We start from a table of 8 crystals that contain tin. The columns give the formation energy and minimum direct gap, which were obtained from r2SCAN calculations run in VASP.

\begin{tabular}{lrrr}
\hline
crystal & structure & formation energy (eV/atom) & minimum direct gap (eV) \\
\hline
SiGe4Sn & I-4m2 & 0.055 & 0.17 \\
Ge2Sn2Te3Se & Cm & -0.173 & 0.61 \\
In2Cd3SnO8 & Cm & -1.517 & 0.78 \\
ZnSnO3 & R3c & -1.808 & 1.97 \\
Mg2GeSnO4 & Cm & -1.863 & 2.41 \\
WSnO5 & Cc & -1.987 & 1.92 \\
LaTaSn2O6 & R-3 & -2.505 & 3.04 \\
BaSnF6 & R-3m & -3.367 & 5.99 \\
\hline
\end{tabular}

Now compare minimum direct gap with formation energy. On the whole, the crystals with a larger minimum direct gap are the ones whose formation energy is lower. Compare ZnSnO3 and WSnO5. ZnSnO3 has the larger minimum direct gap, 1.97 eV against 1.92 eV. But its formation energy, −1.808 eV/atom, is higher than the −1.987 eV/atom of WSnO5. The minimum direct gap ranges from 0.17 eV for SiGe4Sn up to 5.99 eV for BaSnF6. If we pick out the 3 crystals that contain germanium, their mean minimum direct gap is 1.06 eV, compared with 2.74 eV for the remaining ones.